## Crystals that contain strontium compared by formation energy, longitudinal speed of sound and Poisson's ratio

This table gives calculated values of the formation energy, longitudinal speed of sound and Poisson's ratio for 9 crystals that contain strontium, obtained with PBEsol in the unnamed code.

| crystal | formation energy (eV/atom) | longitudinal speed of sound (km/s) | Poisson's ratio |
|---|---|---|---|
| SrCo2O3 (Cmmm) | -1.45 | 5.51 | 0.314 |
| SrCaAu4O8 (I-4) | -1.17 | 4.29 | 0.311 |
| BaNa4SrCd2Sb4 (Pm) | -0.62 | 3.24 | 0.295 |
| Sr2Cu2SeSF2 (P4mm) | -2.09 | 4.61 | 0.289 |
| BaSrCu2Ge6 (Amm2) | -0.40 | 4.35 | 0.269 |
| BaSrHf2O6 (P4/mmm) | -3.40 | 6.21 | 0.248 |
| SrCaTe2 (P4/mmm) | -1.68 | 3.83 | 0.245 |
| Sr2ScMnO5F (Pmmm) | -2.89 | 7.24 | 0.243 |
| BaSrMg4Sb4 (P2/m) | -0.77 | 4.14 | 0.230 |

In most of the table, where the longitudinal speed of sound is higher, the formation energy is lower. The tendency does not hold for BaSrCu2Ge6 and SrCaTe2. The longitudinal speed of sound of BaSrCu2Ge6, 4.35 km/s, is higher than that of SrCaTe2, 3.83 km/s, but its formation energy, -0.40 eV/atom, is higher than the -1.68 eV/atom of SrCaTe2. The longitudinal speed of sound ranges from 3.24 km/s for BaNa4SrCd2Sb4 to 7.24 km/s for Sr2ScMnO5F.